### Calculated work function and density of states near the Fermi level of films that contain tungsten

For 7 films that contain tungsten, the work function and density of states near the Fermi level were calculated with PBEsol, using GPAW 26.7.0, and the results are collected in the following table.

| crystal | crystal structure | film | work function (eV) | DOS within 0.2 eV of the Fermi level (states/eV per atom) |
|---|---|---|---|---|
| TiW(010) | Cmmm | 11.3 Å | 4.7 | 1.378 |
| MnW(010) | Cmm2 | 6.4 Å | 4.9 | 1.217 |
| HfNi4W(100) | C2/m | 7.8 Å | 5.0 | 0.924 |
| WMo(001) | Imma | 4.4 Å | 4.6 | 0.858 |
| Nb2WMo2(10-11) | R-3m | 11.3 Å | 3.5 | 0.778 |
| NbW2(10-10) | CdI2 type | 11.7 Å | 4.3 | 0.634 |
| Ti2TaWN2(110) | P4mm | 8.6 Å | 3.8 | 0.527 |

At one end of the range lies TiW(010), whose density of states near the Fermi level of 1.378 states/eV per atom is the highest in the table. At the other end lies Ti2TaWN2(110), with 0.527 states/eV per atom. The work function and the density of states near the Fermi level are seen to rise together in most cases, so that crystals with a larger work function tend to show a higher density of states near the Fermi level. Exceptions do occur. For HfNi4W(100), a work function of 5.0 eV is found together with a density of states near the Fermi level of 0.924 states/eV per atom, and for TiW(010), a work function of 4.7 eV together with a density of states near the Fermi level of 1.378 states/eV per atom. Thus HfNi4W(100) has the larger work function, but its density of states near the Fermi level is lower.